Crystals of space group P-6 that contain nitrogen, calculated volume per atom and formation energy

Below are volume per atom and formation energy of 6 crystals of space group P-6 that contain nitrogen. All values come from PET-MAD-S 1.6+D3(BJ) calculations in UPET.

```
crystal,volume per atom (Å³),formation energy (eV/atom)
Si3Sn3N8,12.99,-0.50
BaSr3H6Se12N2,21.90,-0.58
Ba3SrH6Se12N2,23.15,-0.60
Si3Ge3N8,11.20,-0.80
Zr3Si3N8,13.34,-1.33
Hf3Si3N8,13.27,-1.39
```

No clear link between the formation energy and the volume per atom appears here. The volume per atom ranges from 11.20 Å³ for Si3Ge3N8 to 23.15 Å³ for Ba3SrH6Se12N2.